Calculated maximum gap near the Fermi level and maximum atomic spin moment for barium vacancies

This brief covers 6 barium vacancies. For each, it gives maximum gap near the Fermi level and maximum atomic spin moment. The values come from r2SCAN calculations run in the unnamed code. The geometries are PBEsol-relaxed.

| crystal | crystal structure | defect | max. gap near the Fermi level (eV) | max. spin moment of an atom (μB) |
|---|---|---|---|---|
| BaMnO3 | cubic perovskite | Ba vacancy, cell of 39 atoms | 0.8 | 2.33 |
| BaTiO3 | P4mm | Ba vacancy, cell of 29 atoms | 2.2 | 0.20 |
| Ba2TiSnO6 | Amm2 | Ba vacancy, cell of 29 atoms | 2.7 | 0.17 |
| Ba2ZrTiO6 | Fm-3m | Ba vacancy, cell of 29 atoms | 2.8 | 0.18 |
| Ba3ZrHf2O9 | P4/mmm | Ba vacancy (site 1 of 2), cell of 29 atoms | 3.8 | 0.14 |
| BaInBO3F2 | P-62c | Ba vacancy, cell of 47 atoms | 4.2 | 0.08 |

No crystal here exceeds the Ba vacancy in BaMnO3 in maximum atomic spin moment, at 2.33 μB. None falls below the Ba vacancy in BaInBO3F2, at 0.08 μB. The maximum atomic spin moment and the maximum gap near the Fermi level tend to move in opposite directions. Crystals with a larger maximum atomic spin moment mostly have a smaller maximum gap near the Fermi level. Not every pair fits. For the Ba vacancy in Ba2ZrTiO6, the maximum atomic spin moment is 0.18 μB, larger than the 0.17 μB of the Ba vacancy in Ba2TiSnO6. Its maximum gap near the Fermi level of 2.8 eV is larger than the 2.7 eV of the Ba vacancy in Ba2TiSnO6.